The following table gives the calculated density of states near the Fermi level, net spin moment per atom and degree of spin polarisation near the Fermi level of 11 crystals that contain arsenic. The calculations were carried out with PBEsol in GPAW. The column of mean atomic masses is derived from the formulae and does not depend on the calculations.

\begin{tabular}{lrrrr}
\hline
crystal & DOS within 0.2 eV of the Fermi level (states/eV per atom) & net moment per atom (μB) & degree of spin polarisation (\%) & mean atomic mass (u) \\
\hline
Co2As (P4/nmm) & 1.3 & 0.26 & 58.85 & 64.3 \\
CoRhAs (P-62m) & 1.2 & 0.37 & 86.84 & 78.9 \\
Fe2AsCl (P-6m2) & 1.0 & 0.97 & 45.33 & 55.5 \\
CaCoAgAs2 (I-4m2) & 0.8 & 0.19 & 49.51 & 71.3 \\
MnCoAs (Pmm2) & 0.6 & 0.99 & 47.07 & 62.9 \\
V2Ga3As3 (R32) & 0.6 & 0.17 & 27.37 & 67.0 \\
CrNiAs (P-62m) & 0.6 & 0.94 & 49.40 & 61.9 \\
Mn2Au2SbAs (P4mm) & 0.5 & 0.05 & 10.45 & 116.7 \\
MnRhAs (P-62m) & 0.5 & 1.05 & 67.93 & 77.6 \\
NiAsO3 (R-3c) & 0.4 & 0.23 & 42.73 & 36.3 \\
Mn2Ag2SbAs (P4mm) & 0.4 & 0.03 & 4.91 & 87.0 \\
\hline
\end{tabular}

In general, a larger net spin moment per atom is accompanied by a higher degree of spin polarisation near the Fermi level, although the relation is not strict. An exception is provided by Fe2AsCl and Co2As. The net spin moment per atom is larger for Fe2AsCl, at 0.97 μB compared with 0.26 μB, yet the degree of spin polarisation near the Fermi level of Fe2AsCl is lower, at 45.33 % compared with 58.85 %. The largest net spin moment per atom in the table is found for MnRhAs (1.05 μB), and the smallest net spin moment per atom for Mn2Ag2SbAs (0.03 μB).